The band gaps shown here for 11 crystals of space group Amm2 come from G0W0@PBE calculations run in VASP. All calculations start from structures relaxed with r2SCAN. The mean atomic mass is not a calculated result but follows from the formula.

```
crystal     band gap (eV)  mean atomic mass (u)
AlGaIn2As4            0.8                 78.25
Zn3CdO4               1.1                 46.57
GaIn3P4               1.2                 67.26
Ga4As3P               1.5                 66.83
Al4As3P               1.9                 45.46
GaAl3As4              1.9                 56.29
Al3InP4               2.0                 39.96
Al4AsP3               2.1                 34.47
MgZn3O4               2.8                 35.56
PbTiO3                3.7                 60.61
MgSiAs2O8             4.8                 27.52
```

Band gap and mean atomic mass tend to move in opposite directions here: a higher mean atomic mass mostly comes with a smaller band gap. Against the tendency, PbTiO3 has a higher mean atomic mass than Al4As3P (60.61 u against 45.46 u) and still a band gap that is larger, 3.7 eV against 1.9 eV. The 4 crystals that contain oxygen have a mean band gap of 3.1 eV, the others one of 1.6 eV. With 4.8 eV, MgSiAs2O8 has the largest band gap listed, while AlGaIn2As4 has the smallest at 0.8 eV.